Listed below are 13 crystals of two elements together with their formation energy, longitudinal speed of sound and elastic constant C33, each obtained from a MACE-MPA-0 calculation in MACE.

```
crystal,structure,formation energy (eV/atom),longitudinal speed of sound (km/s),C33 (GPa)
TaMo2,I4/mmm,-0.16,6.1,561.1
Mo2N,P-31m,-0.29,6.6,401.8
PdIr,P4/mmm,0.20,4.9,348.1
Pd5Sn,R32,-0.33,4.2,237.4
Fe4Ni,I4/m,0.03,6.0,231.4
ThPt3,P6_3/mmc,-1.08,3.8,223.3
In2O3,R-3c,-1.72,5.8,197.5
InN,wurtzite,0.03,5.2,183.2
PaSb2,P4/nmm,-0.53,3.7,143.2
MgAg,R-3m,-0.13,3.9,108.7
Mg3Sn,P6_3/mmc,-0.11,4.1,62.9
Ba2Te3,I4_1md,-1.43,2.8,51.7
BaLi5,P6/mmm,0.02,3.6,19.5
```

Within this set, knowing the longitudinal speed of sound of a crystal says little about its formation energy. At 0.20 eV/atom, the formation energy of PdIr exceeds that of every other entry, and at -1.72 eV/atom, the formation energy of In2O3 is below all the rest.